**Distance to the site's neighbours and change in volume per atom across point defects in crystals that contain iron**

The table lists the distance to the site's neighbours and change in volume per atom of 10 point defects in crystals that contain iron, calculated with PET-OMat-S in UPET.

<table>
<tr><th>crystal</th><th>crystal structure</th><th>defect</th><th>mean distance to neighbours (Å)</th><th>change in volume (%)</th></tr>
<tr><td>FeNi</td><td>P4/mmm</td><td>6.25% Pt, +0.75% biaxial strain in the (001) plane</td><td>2.57</td><td>1.1</td></tr>
<tr><td>FeNi5O6</td><td>C2/m</td><td>Li-doped, cell of 24 atoms</td><td>2.18</td><td>-1.0</td></tr>
<tr><td>MnIn2FeO6</td><td>P-6m2</td><td>Sn-doped, cell of 30 atoms</td><td>2.14</td><td>-0.4</td></tr>
<tr><td>Cr3Fe3Ir2</td><td>P-6m2</td><td>Pt-doped, cell of 24 atoms</td><td>2.61</td><td>1.8</td></tr>
<tr><td>Fe5Ni3</td><td>C222</td><td>10% Zn, +2% biaxial strain in the (001) plane</td><td>2.54</td><td>0.7</td></tr>
<tr><td>FeNi2Pt</td><td>Cmmm</td><td>25% Pd</td><td>2.64</td><td>5.0</td></tr>
<tr><td>BaAl9Fe2</td><td>P6/mmm</td><td>Ni-doped, cell of 24 atoms</td><td>2.50</td><td>-0.5</td></tr>
<tr><td>FeAs2</td><td>Pnnm</td><td>Ge-doped, cell of 24 atoms</td><td>2.45</td><td>0.2</td></tr>
<tr><td>Fe2TeO6</td><td>P4_2/mnm</td><td>Se-doped, cell of 36 atoms</td><td>1.86</td><td>-1.6</td></tr>
<tr><td>Fe</td><td>bcc</td><td>12.5% Ni</td><td>2.46</td><td>1.2</td></tr>
</table>

FeNi2Pt with 25% Pd has the largest distance to the site's neighbours in the table, 2.64 Å, and Se-doped Fe2TeO6 the smallest, 1.86 Å. The table shows a tendency for the change in volume per atom to increase with the distance to the site's neighbours. Fe5Ni3 with 10% Zn and Fe with 12.5% Ni go against this tendency: Fe5Ni3 with 10% Zn has the larger distance to the site's neighbours (2.54 Å against 2.46 Å), yet its change in volume per atom is smaller (0.7 % against 1.2 %).